Calculated minimum direct gaps of crystals that contain iodine

The minimum direct gaps given here for 9 crystals that contain iodine were obtained by calculation, with PBE0@PBE as the method and GPAW as the code. A prior relaxation with PBE provided the crystal structures on which these calculations are based. No calculation is needed for the mean atomic mass, since it follows from the formula alone.

```
crystal    structure  minimum direct gap (eV)  mean atomic mass (u)
K2SnPbI6      P4/mmm                     1.99                 116.6
Rb2SnPbI6     P4/mmm                     2.01                 125.8
Cs2SnPbI6     P4/mmm                     2.04                 135.3
Ag6TeSI2          C2                     2.05                 106.1
BaI2            Pnma                     5.21                 130.4
KI         CsCl type                     5.26                  83.0
Na3LiI4        P-43m                     5.50                  72.9
CaZnI2F2        R-3m                     5.56                  66.2
Cs5ICl4       P4/mmm                     5.79                  93.3
```

- Among all entries, Cs5ICl4 shows the largest minimum direct gap and K2SnPbI6 the smallest minimum direct gap, with values of 5.79 eV and 1.99 eV respectively.
- Across the table, crystals with a larger minimum direct gap mostly have a lower mean atomic mass, although the link is not strict.
- Not every pair fits the tendency. The minimum direct gap of Cs2SnPbI6 (2.04 eV) is larger than that of K2SnPbI6 (1.99 eV), but the mean atomic mass of Cs2SnPbI6, 135.3 u, is higher than the 116.6 u found for K2SnPbI6.
- The tendency is broken by Cs5ICl4 and Na3LiI4 as well, since Cs5ICl4 has the larger minimum direct gap (5.79 eV against 5.50 eV) while its mean atomic mass, 93.3 u, is higher than the 72.9 u of Na3LiI4.
- With one element stepping down its group through K2SnPbI6 1.99 eV, Rb2SnPbI6 2.01 eV, Cs2SnPbI6 2.04 eV, the minimum direct gap rises from each member to the next.